The volume per atom, minimum optical phonon frequency and maximum zone-centre phonon frequency without LO shift given here for 12 crystals of three elements were obtained by calculation, with vdW-DF3-opt2 as the method and Quantum ESPRESSO 7.5 as the code. The mean atomic mass is not a calculated result. It follows directly from the chemical formula.

| crystal | structure | volume per atom (Å³) | min. optical phonon at Γ (cm⁻¹) | max. phonon at Γ, no LO shift (cm⁻¹) | mean atomic mass (u) |
|---|---|---|---|---|---|
| Ca2Ti2O5 | P4/mmm | 12.065 | -120 | 624.9 | 28.43 |
| SiPb2O4 | I4/mmm | 12.819 | -25 | 634.8 | 72.35 |
| SrRu2O6 | P-31m | 13.547 | 104 | 647.9 | 42.86 |
| TiAlPt2 | P4/mmm | 14.846 | 78 | 329.3 | 116.25 |
| MgZnS2 | P-4m2 | 21.097 | 102 | 349.8 | 38.45 |
| GaInS3 | P6_3/mmc | 21.364 | -138 | 361.0 | 56.14 |
| MgGa2Se4 | R-3m | 24.331 | 35 | 310.1 | 68.52 |
| GaInSe3 | P6_3/mmc | 24.977 | -122 | 254.6 | 84.29 |
| La3MgO | Pm-3m | 26.346 | 77 | 336.2 | 91.41 |
| AlGeTe3 | P-31m | 29.798 | 55 | 283.5 | 96.48 |
| GeSb2Te4 | R3m | 31.559 | 26 | 177.3 | 118.08 |
| AlPbTe3 | P-31m | 31.723 | -36 | 242.7 | 123.40 |

Across the table, crystals with a larger volume per atom mostly have a lower maximum zone-centre phonon frequency without LO shift, although the link is not strict. A counterexample appears with SrRu2O6 and Ca2Ti2O5: with 13.547 Å³ against 12.065 Å³, SrRu2O6 has the larger volume per atom, and still its maximum zone-centre phonon frequency without LO shift is higher, at 647.9 cm⁻¹ compared with 624.9 cm⁻¹. The largest volume per atom in this set belongs to AlPbTe3 (31.723 Å³), and the smallest volume per atom belongs to Ca2Ti2O5 (12.065 Å³). A mean volume per atom of 31.027 Å³ is found for the 3 crystals that contain tellurium, and one of 19.044 Å³ for the remaining crystals.

The workflow reports imaginary phonon frequencies as negative numbers, so any negative entry in the table indicates that the structure is unstable in this form.